**A table of mean nearest-neighbour distance, density of states near the Fermi level and surface energy for films with (001) faces**

I ran PBE calculations in Quantum ESPRESSO 7.5 for 10 films with (001) faces, and the table below gives the mean nearest-neighbour distance, density of states near the Fermi level and surface energy that came out of them.

| crystal | crystal structure | film | mean nearest-neighbour distance (Å) | DOS within 0.2 eV of the Fermi level (states/eV per atom) | surface energy (J/m²) |
|---|---|---|---|---|---|
| Ta2VC3(001) | Immm | 14.0 Å | 2.14 | 0.57 | 3.45 |
| Zr2TiC3(001) | Immm | 19.5 Å | 2.23 | 0.26 | 3.16 |
| Ta2NbGe6(001) | C222 | 20.4 Å | 2.64 | 0.57 | 1.72 |
| TiSiGe(001) | C2/c | 4.3 Å | 2.53 | 0.75 | 1.53 |
| TiGe2(001) | Fddd | 11.0 Å | 2.64 | 0.76 | 1.50 |
| ZrHfN2(001) | I4_1/amd | 9.1 Å | 2.21 | 0.42 | 1.48 |
| ZrN(001) | rock salt | 4.6 Å | 2.24 | 0.49 | 1.41 |
| MoO2(001) | P4_2/mnm | 4.8 Å | 1.88 | 0.35 | 1.35 |
| BaNi2As2(001) | C2/m | 11.9 Å | 2.52 | 0.68 | 0.59 |
| AuSn4(001) | Ccce | 6.6 Å | 2.74 | 0.43 | 0.40 |

I looked for a link between the mean nearest-neighbour distance and the surface energy, but within this table there is none that stands out. The surface energy ranges from 0.40 J/m² for AuSn4(001) up to 3.45 J/m² for Ta2VC3(001). For Zr2TiC3(001) and ZrN(001) the mean nearest-neighbour distance is nearly the same, 2.23 Å against 2.24 Å, whereas the surface energy differs markedly, 3.16 J/m² against 1.41 J/m².